Unnamed-code calculations with PBEsol gave the maximum shift of a host atom and outward shift of the neighbours of the 18 point defects in crystals that contain tin set out in the table.

| crystal | crystal structure | defect | max. shift of a host atom (Å) | mean outward shift of neighbours (Å) |
|---|---|---|---|---|
| Sn3Pb3SeS5 | Cm | S-on-Pb antisite (next to 6 S), cell of 36 atoms | 0.620 | 0.18 |
| SnPb3Se4 | Pmn2_1 | Pb-on-Se antisite (site 3 of 3), cell of 32 atoms | 0.141 | 0.08 |
| Cu6GeSn | Pmm2 | Sn-on-Ge antisite, cell of 32 atoms | 0.077 | 0.06 |
| GeSn3O8 | P2/m | Sn vacancy (site 1 of 2), cell of 47 atoms | 0.084 | 0.04 |
| SnSb2Te4 | – | Te-on-Sn antisite, sheet, cell of 28 atoms | 0.245 | 0.04 |
| ZnCdSn2O6 | R3 | Sn-on-Zn antisite, cell of 40 atoms | 0.164 | 0.03 |
| SiGeSn2O8 | P2/m | Sn vacancy, cell of 47 atoms | 0.195 | 0.02 |
| SnPb4Se5 | R-3m | Sn-on-Se antisite (site 2 of 3), cell of 30 atoms | 0.051 | 0.01 |
| Ti3Sn | Cu3Au type | Sn vacancy, cell of 31 atoms | 0.004 | 0.00 |
| TaSn2 | I4/mcm | Ta vacancy, cell of 23 atoms | 0.058 | −0.01 |
| SnC | P6_3mc | C vacancy (site 1 of 2), cell of 31 atoms | 0.107 | −0.06 |
| Sn3PbSe4 | Pm-3m | Se-on-Pb antisite, cell of 32 atoms | 0.073 | −0.07 |
| In2SnTe | I-42d | Sn-on-Te antisite, cell of 32 atoms | 0.130 | −0.08 |
| FeCu2SnSe4 | I-42m | Sn vacancy, cell of 31 atoms | 0.118 | −0.09 |
| Ge3Sn3N8 | C2 | N vacancy (site 2 of 4), cell of 27 atoms | 0.310 | −0.14 |
| CdSnO3 | R3c | Sn-on-Cd antisite, cell of 40 atoms | 0.146 | −0.14 |
| Si5Ge5SnC | Pm | C-on-Ge antisite (site 1 of 5), cell of 24 atoms | 0.436 | −0.28 |
| SiSn | Imm2 | Sn vacancy (site 3 of 3), cell of 29 atoms | 0.578 | −0.50 |

Sorting by outward shift of the neighbours does not bring the maximum shift of a host atom into any recognisable order here.